## Crystals that contain indium: band gaps

The table lists the band gaps of 13 crystals that contain indium, calculated with HSE06 in VASP. The structures were relaxed beforehand with PBE. Mean atomic masses are taken from the formula and were not calculated.

\begin{tabular}{lrr}
\hline
crystal & mean atomic mass (u) & band gap (eV) \\
\hline
Sc2AlInO6 (Cm) & 32.8 & 4.803 \\
NbInO4 (Pban) & 45.3 & 3.636 \\
MgScHfIn5O12 (C2) & 50.7 & 3.082 \\
YSc2AlIn2N6 (Cm) & 43.3 & 2.788 \\
Be2InN2Cl (P-6m2) & 32.7 & 1.895 \\
LuInCu2O4 (P-3m1) & 60.1 & 1.839 \\
Ga3InN4 (P3m1) & 47.5 & 1.714 \\
AlGa3In2N6 (Pm) & 45.8 & 1.668 \\
InCo3SnS2 (R-3m) & 67.8 & 0.926 \\
AlIn3As4 (P-43m) & 83.9 & 0.827 \\
Ga2In2AsP3 (R3m) & 67.1 & 0.718 \\
InP (NiAs type) & 72.9 & 0.000 \\
GaIn2SbN2 (P3m1) & 74.9 & 0.000 \\
\hline
\end{tabular}

The 3 crystals that contain scandium have a mean band gap of 3.558 eV, the others one of 1.322 eV. Where the band gap is larger, the mean atomic mass is mostly lower. Compare NbInO4 and Be2InN2Cl: the band gap is 3.636 eV against 1.895 eV, the mean atomic mass 45.3 u against 32.7 u, so NbInO4 combines a larger band gap with a mean atomic mass that is higher.